Table of minimum direct gaps across crystals that contain germanium

This memo covers 8 crystals that contain germanium. Their minimum direct gaps come from PBE0 calculations run in VASP 6.6.1 and are given in the table that follows. Structural relaxation was done separately, with r2SCAN, ahead of the calculations reported here. The mean atomic mass is listed for reference only. It is taken from the formula and was not calculated.

| crystal | structure | minimum direct gap (eV) | mean atomic mass (u) |
|---|---|---|---|
| HfGeO4 | P312 | 6.862 | 53 |
| CdCu2GeSe4 | I-42m | 1.469 | 79 |
| HfGeO4 | C2/m | 6.452 | 53 |
| SiGeO4 | P-6m2 | 7.002 | 27 |
| HfPdGe | half-Heusler | 2.675 | 119 |
| TiPdGe | half-Heusler | 2.706 | 76 |
| Cs2GeSe3 | C2/m | 3.508 | 96 |
| Hf2GeSnO8 | Immm | 4.495 | 56 |

The minimum direct gap spans a range from 1.469 eV for CdCu2GeSe4 up to 7.002 eV for SiGeO4. In most rows, a higher mean atomic mass is paired with a smaller minimum direct gap. Treat this as a tendency, not a rule. A counterexample: HfPdGe (mean atomic mass 119 u, minimum direct gap 2.675 eV) and CdCu2GeSe4 (mean atomic mass 79 u, minimum direct gap 1.469 eV). The mean atomic mass of HfPdGe is higher, yet its minimum direct gap is larger.